The table that follows reports the gap between filled and empty levels and substitution energy of 9 sulfur-doped crystals that contain oxygen, each calculated with PBEsol in Quantum ESPRESSO.

| crystal | crystal structure | defect | gap between filled and empty levels (eV) | substitution energy (eV) |
|---|---|---|---|---|
| HfTi3O8 | C222 | S-doped, cell of 36 atoms | 1.361 | 3.9 |
| ZnHgO2 | P3m1 | S-doped, cell of 36 atoms | 0.000 | 0.8 |
| Zr3GeO8 | I-42m | S-doped, cell of 24 atoms | 2.590 | 4.8 |
| AlH6ClO4 | C2/c | S-doped, cell of 48 atoms | 0.502 | 3.3 |
| SrTiO3 | cubic perovskite | S-doped, cell of 40 atoms | 1.355 | 4.7 |
| NaNO2 | Imm2 | S-doped, cell of 32 atoms | 0.653 | -1.5 |
| ZrHfO4 | Pc | S-doped, cell of 24 atoms | 3.242 | 4.7 |
| GaAgO2 | R-3m | S-doped, cell of 28 atoms | 0.683 | 2.7 |
| Li3PO4 | Pmn2_1 | S-doped, cell of 32 atoms | 4.785 | 3.8 |

Of all the entries, S-doped Li3PO4 reaches the largest gap between filled and empty levels, 4.785 eV, whereas S-doped ZnHgO2 shows the smallest, 0.000 eV. There is a broad tendency for the gap between filled and empty levels to be larger in crystals whose substitution energy is higher. The trend does not hold for S-doped SrTiO3 and S-doped Li3PO4. Although the substitution energy of S-doped SrTiO3, 4.7 eV, is higher than that of S-doped Li3PO4, 3.8 eV, its gap between filled and empty levels is smaller, at 1.355 eV against 4.785 eV.